Calculated minimum direct gap, elastic constant C11, longitudinal speed of sound and bulk modulus for crystals of three elements

This table collects calculated values for 13 crystals of three elements. The properties shown are minimum direct gap, elastic constant C11, longitudinal speed of sound and bulk modulus, and every value comes from PBE calculations in CP2K.

\begin{tabular}{lrrrr}
\hline
crystal & minimum direct gap (eV) & C11 (GPa) & longitudinal speed of sound (km/s) & bulk modulus (GPa) \\
\hline
BaPbF4 (R-3m) & 4.9 & 89.91 & 3.9 & 58.9 \\
CaWO4 (I4\_1/amd) & 4.5 & 135.36 & 4.5 & 71.3 \\
SiGeO4 (I-4m2) & 3.5 & 338.02 & 8.4 & 185.6 \\
KYS2 (R-3m) & 3.0 & 92.12 & 5.2 & 44.1 \\
CsPbF3 (cubic perovskite) & 2.9 & 79.56 & 3.3 & 38.5 \\
Al3AsP2 (P3m1) & 2.3 & 145.62 & 7.0 & 76.2 \\
ZrSnO3 (cubic perovskite) & 1.7 & 295.30 & 6.6 & 156.6 \\
LaScO3 (P-6m2) & 1.7 & 150.99 & 6.1 & 108.8 \\
TiNiGe (half-Heusler) & 1.4 & 236.94 & 6.2 & 143.9 \\
GaInP2 (P-4m2) & 0.7 & 124.31 & 5.2 & 66.4 \\
SiPbO4 (F-43m) & 0.6 & 85.03 & 5.2 & 76.8 \\
ZrSeO (P4/nmm) & 0.6 & 241.22 & 6.0 & 143.2 \\
Pb3SeS2 (P-3m1) & 0.5 & 89.20 & 3.5 & 51.0 \\
\hline
\end{tabular}

Among these crystals, the bulk modulus is highest for SiGeO4, where it reaches 185.6 GPa. It is lowest for CsPbF3, at 38.5 GPa. Comparing any two crystals in the table, the one with the higher bulk modulus will usually have the higher elastic constant C11 too. This is a general pattern rather than a rule without exceptions. We can see an exception when we compare SiPbO4 with KYS2. SiPbO4 has the higher bulk modulus (76.8 GPa against 44.1 GPa), and yet its elastic constant C11 of 85.03 GPa is lower than the 92.12 GPa of KYS2. It helps to compare groups. Among the 6 crystals that contain oxygen, the bulk modulus averages 123.7 GPa, whereas the remaining crystals average 68.4 GPa.